The table below lists the band gap and bulk modulus of 10 crystals that contain tellurium. I calculated all values with PBE in VASP 6.6.1.

| crystal | band gap (eV) | bulk modulus (GPa) |
|---|---|---|
| Y4TeSeO4 (Cmmm) | 1.60 | 81 |
| Zn4TeSe2O (P-42m) | 0.00 | 62 |
| YTe (NiAs type) | 0.00 | 60 |
| Ge4Te3S (Pm-3m) | 0.00 | 51 |
| Pb4Te3S (Pm-3m) | 0.15 | 41 |
| Mg2BeCd2Te5 (R3m) | 1.34 | 37 |
| Hg3Te2Se (Imm2) | 0.00 | 36 |
| ZnCdHg2Te4 (Pmm2) | 0.00 | 36 |
| BaMgTe4 (P2_1/c) | 1.02 | 28 |
| Li3SbTe4 (P-43m) | 0.78 | 6 |

The band gap tells me little about the bulk modulus here. The two do not seem to be related in any clear way.